Calculated mean nearest-neighbour distance and surface energy of films that contain nickel

Here 11 films that contain nickel are set out with their mean nearest-neighbour distance and surface energy. None of these figures is measured: each was computed with PET-OMat-S in UPET 0.3.1.

```
crystal         crystal structure    film  mean nearest-neighbour distance (Å)  surface energy (J/m²)
Ni3S2(0001)                   R32  14.0 Å                                 2.23                    1.1
NbNiSi(110)          half-Heusler   4.0 Å                                 2.37                    1.9
MnNi(110)               CsCl type  12.2 Å                                 2.48                    1.8
NiCu2Pt(010)                   Cm   7.9 Å                                 2.50                    1.9
Al2Ni(100)                   C2/m  12.6 Å                                 2.51                    1.4
CoNiPt(010)                  Imm2   7.2 Å                                 2.51                    2.3
MnNi2Sn(110)              Heusler   4.3 Å                                 2.51                    1.2
LaNiSi(100)                I4_1md   8.4 Å                                 2.53                    1.1
NiTe(11-20)             NiAs type   9.9 Å                                 2.56                    0.5
NiCuTe2(10-10)              P-3m1   7.2 Å                                 2.58                    0.3
Ni3Sn4(001)                  C2/m   5.0 Å                                 2.58                    0.8
```

The surface energy is highest for CoNiPt(010) (2.3 J/m²) and lowest for NiCuTe2(10-10) (0.3 J/m²). The mean nearest-neighbour distance and the surface energy broadly move in opposite directions: the crystals with a larger mean nearest-neighbour distance are, for the most part, those with a lower surface energy. Compare CoNiPt(010) with Ni3S2(0001). The mean nearest-neighbour distance of CoNiPt(010) is larger (2.51 Å against 2.23 Å), while its surface energy is higher (2.3 J/m² against 1.1 J/m²).